## Films with (10-10) faces: mean nearest-neighbour distance, work function and density of states near the Fermi level

Calculations with PBEsol in VASP 6.6.1 gave mean nearest-neighbour distance, work function and density of states near the Fermi level for 14 films with (10-10) faces, as tabulated below.

| crystal | crystal structure | film | mean nearest-neighbour distance (Å) | work function (eV) | DOS within 0.2 eV of the Fermi level (states/eV per atom) |
|---|---|---|---|---|---|
| NbMo2(10-10) | P-3m1 | 15.5 Å | 2.6445 | 4.1 | 0.7 |
| Ta3Ru2N5(10-10) | – | 8 Å, Ru at the surface | 2.0342 | 4.7 | 0.4 |
| Al2CdPt(10-10) | P-3m1 | 14.2 Å | 2.5287 | 4.1 | 0.3 |
| Nb3W2Mo4(10-10) | – | 12 Å, W at the surface | 2.6242 | 4.2 | 0.7 |
| HfN(10-10) | NiAs type | 10.8 Å | 2.2066 | 3.8 | 0.4 |
| PtRh(10-10) | R-3m | 5.5 Å | 2.6122 | 5.3 | 1.8 |
| ScHfSi(10-10) | P6_3/mmc | 4.0 Å | 2.7463 | 3.1 | 1.6 |
| Y(10-10) | hcp | 9.3 Å | 3.4128 | 3.4 | 2.0 |
| HfTi2CN2(10-10) | P-3m1 | 8.0 Å | 2.0242 | 4.1 | 0.4 |
| RhPb(10-10) | – | 11 Å, Pb at the surface | 2.7290 | 4.2 | 0.6 |
| PdPt(10-10) | – | 9 Å, Pt at the surface | 2.6569 | 5.8 | 1.5 |
| Zr(10-10) | – | 11 Å, Zr at the surface | 3.1077 | 3.9 | 1.4 |
| AlNi(10-10) | R-3m | 7.0 Å | 2.3595 | 4.4 | 0.5 |
| WMo2(10-10) | CdI2 type | 3.8 Å | 2.4413 | 4.2 | 1.1 |

The table shows a tendency for mean nearest-neighbour distance to be larger where density of states near the Fermi level is higher. An exception: PtRh(10-10) has a density of states near the Fermi level of 1.8 states/eV per atom against 0.6 states/eV per atom for RhPb(10-10), so the higher value, but a mean nearest-neighbour distance of 2.6122 Å against 2.7290 Å, which is smaller. The same deviation appears for Ta3Ru2N5(10-10) and Al2CdPt(10-10). With 0.4 states/eV per atom against 0.3 states/eV per atom, the density of states near the Fermi level of Ta3Ru2N5(10-10) is higher. Its mean nearest-neighbour distance, 2.0342 Å, is nevertheless smaller than that of Al2CdPt(10-10), 2.5287 Å. Of all entries, Y(10-10) shows the highest density of states near the Fermi level and Al2CdPt(10-10) the lowest: 2.0 states/eV per atom against 0.3 states/eV per atom. Of the crystals, 3 contain nitrogen. Their density of states near the Fermi level averages 0.4 states/eV per atom, against 1.1 states/eV per atom for the remainder.